**Change in volume per atom and distance to the site's neighbours of point defects in crystals that contain arsenic**

This table gives calculated values of the change in volume per atom and distance to the site's neighbours for 12 point defects in crystals that contain arsenic. All calculations were carried out with PBE+D3(BJ) in CP2K 2026.2.

```
crystal,crystal structure,defect,change in volume (%),mean distance to neighbours (Å)
RbSr3AsSe2,P4/mmm,"Sn-doped, cell of 28 atoms",1.9,3.34
In5As2P3,Cm,16.7% Sn,3.6,2.78
Ga3Sb2As,Imm2,"In-doped, cell of 30 atoms",1.3,2.74
AlTlAsP,P3m1,12.5% Sn,1.0,2.73
GaAlAs2,P-4m2,"Sn-doped, cell of 32 atoms",2.4,2.67
AlIn4As5,I-4m2,12.5% Mg,-0.8,2.61
In4As3P,P-4m2,"Cd-doped, cell of 32 atoms",-0.3,2.61
Al3In2As5,Imm2,20% Ge,0.9,2.60
GaIn3AsP3,Pmm2,8.33% Cd,-0.3,2.56
InAgAsCl,I2_12_12_1,"Zn-doped, cell of 32 atoms",-2.1,2.45
ZnGeAs2,I-42d,25% Cu,-1.5,2.37
B2SbAs,P-4m2,10% Ge,0.0,2.12
```

Crystals with a larger change in volume per atom tend to have a larger distance to the site's neighbours as well, although the trend is not perfect. B2SbAs with 10% Ge and AlIn4As5 with 12.5% Mg go against this tendency. The change in volume per atom is larger for B2SbAs with 10% Ge (0.0 %) than for AlIn4As5 with 12.5% Mg (-0.8 %), whereas the distance to the site's neighbours of B2SbAs with 10% Ge, 2.12 Å, is smaller than that of AlIn4As5 with 12.5% Mg, 2.61 Å. The change in volume per atom ranges from -2.1 % for Zn-doped InAgAsCl to 3.6 % for In5As2P3 with 16.7% Sn.